The table below lists the band gap and net spin moment per atom of 10 crystals that contain titanium, as they were calculated with PBE+U in VASP. The calculations started from structures that had already been relaxed with PBE.

| crystal | structure | band gap (eV) | net moment per atom (μB) |
|---|---|---|---|
| ZrTiMn2O6 | R3 | 2.8 | 0.00 |
| HfTiMn2O6 | R3 | 2.8 | 0.00 |
| Ti3VO8 | Cm | 2.2 | 0.08 |
| TiMn2SnO6 | R3 | 1.9 | 0.00 |
| TiVP4O14 | P1 | 1.8 | 0.05 |
| HfTi2VO8 | Pmmm | 1.5 | 0.08 |
| TiVO3 | R3c | 0.2 | 0.60 |
| Ti2NbO6 | P-3m1 | 0.0 | 0.11 |
| TiVO4 | I-4m2 | 0.0 | 0.17 |
| TiIn3O6 | R3 | 0.0 | 0.06 |

The 3 crystals that contain manganese had a mean net spin moment per atom of 0.00 μB, the others one of 0.16 μB. Crystals with a larger band gap tended to have a smaller net spin moment per atom. An exception was found in Ti3VO8 and TiVP4O14. Although the band gap was larger for Ti3VO8 (2.2 eV) than for TiVP4O14 (1.8 eV), the net spin moment per atom of Ti3VO8 was larger: 0.08 μB against 0.05 μB.